**Density and lattice parameter a of crystals of space group P-4m2 that contain nitrogen**

Here are 12 crystals of space group P-4m2 that contain nitrogen. We calculated their density and lattice parameter a with LDA, using SIESTA 5.4.2.

| crystal | density (g/cm³) | a (Å) |
|---|---|---|
| In4Sb3N | 6.191 | 4.31 |
| Al4Sb3N | 4.530 | 4.03 |
| LiAgSnN2 | 6.414 | 3.69 |
| Pb2NCl | 7.750 | 3.59 |
| Ga2PN | 5.039 | 3.51 |
| Al2AsN | 3.869 | 3.48 |
| LiAgGeN2 | 6.117 | 3.39 |
| Sn2NCl | 5.715 | 3.32 |
| Pd2NCl | 7.499 | 3.00 |
| Pt2NCl | 12.453 | 2.98 |
| B2AsN | 4.934 | 2.96 |
| Ni2NCl | 5.804 | 2.87 |

The lattice parameter a runs from 2.87 Å for Ni2NCl up to 4.31 Å for In4Sb3N. In this set of crystals, the lattice parameter a and the density don't show a clear connection. Look at Ni2NCl 2.87 Å, Pd2NCl 3.00 Å, Pt2NCl 2.98 Å. One element walking down its group. The lattice parameter a changes direction along the way. Compare Pd2NCl and Pt2NCl. The lattice parameter a is almost the same, 3.00 Å and 2.98 Å. The density isn't: 7.499 g/cm³ against 12.453 g/cm³. Split the table. The 5 crystals that contain chlorine have a mean lattice parameter a of 3.15 Å. The others have 3.62 Å.